### Point defects in crystals that contain oxygen: calculated outward shift of the neighbours and maximum shift of a host atom

The outward shift of the neighbours and maximum shift of a host atom of 10 point defects in crystals that contain oxygen are listed in the table below. All values were calculated at the SevenNet-l3i5 level with SevenNet.

| crystal | crystal structure | defect | mean outward shift of neighbours (Å) | max. shift of a host atom (Å) |
|---|---|---|---|---|
| TaNbAl2O8 | Pnc2 | Al-on-Nb antisite, cell of 48 atoms | 0.0 | 0.076 |
| MnSnO3 | R-3 | Sn-on-Mn antisite, cell of 40 atoms | 0.0 | 0.088 |
| Ba2LuCu3O6 | P4/mmm | O vacancy (5-fold site), cell of 47 atoms | -0.2 | 0.162 |
| Al2CuAuO4 | P-6m2 | O vacancy (next to 3 Al and 1 Cu), cell of 31 atoms | 0.1 | 0.168 |
| GaInO3 | R-3 | In vacancy, cell of 39 atoms | 0.1 | 0.222 |
| CaMgO2 | R-3m | Mg vacancy, cell of 27 atoms | 0.2 | 0.224 |
| Zr2HfSiO8 | I-4 | O vacancy (4-fold site), cell of 23 atoms | -0.3 | 0.268 |
| Hf2WMoO10 | Cm | O vacancy (site 7 of 8), cell of 27 atoms | 0.3 | 0.390 |
| MnCO3 | R-3c | C vacancy, cell of 39 atoms | 0.4 | 0.433 |
| Ta2Cd2O7 | Fd-3m | Ta vacancy, cell of 43 atoms | 0.4 | 0.718 |

On the whole, crystals with a larger maximum shift of a host atom are found to have a larger outward shift of the neighbours. Contrary to this tendency, the O vacancy in Zr2HfSiO8 has a larger maximum shift of a host atom than the O vacancy in Al2CuAuO4 (0.268 Å against 0.168 Å), while its outward shift of the neighbours is smaller (-0.3 Å against 0.1 Å).